## Crystals that contain gallium and their computed band gaps

The values of band gaps below were calculated, not measured. They cover 7 crystals that contain gallium and were obtained with revPBE in ABINIT 10.8.3. All structures come from an earlier relaxation with PBEsol. The formula of each crystal fixes its mean atomic mass. The calculations play no part in it. The band gaps here come from revPBE. They are usually smaller than measured values.

```
crystal,structure,mean atomic mass (u),band gap (eV)
MgAlGaO4,Imma,26.43,4.1
Al3Ga2BN6,P31m,26.27,3.4
Al3Ga3In2N8,Pm,39.49,1.3
Sc3GaInN5,I4mm,38.94,0.5
ZnGa2O4,spinel,38.40,2.8
GaN,wurtzite,41.87,2.1
GaAlN2,P3m1,31.18,3.0
```

Sorting by the mean atomic mass roughly sorts the crystals by the band gap in reverse. The tendency does not hold for GaN and Sc3GaInN5. GaN has a higher mean atomic mass (41.87 u vs. 38.94 u). Its band gap is nonetheless larger (2.1 eV vs. 0.5 eV). With a mean atomic mass of 38.94 u, Sc3GaInN5 nearly matches ZnGa2O4 at 38.40 u. The band gap is 0.5 eV for Sc3GaInN5 but 2.8 eV for ZnGa2O4.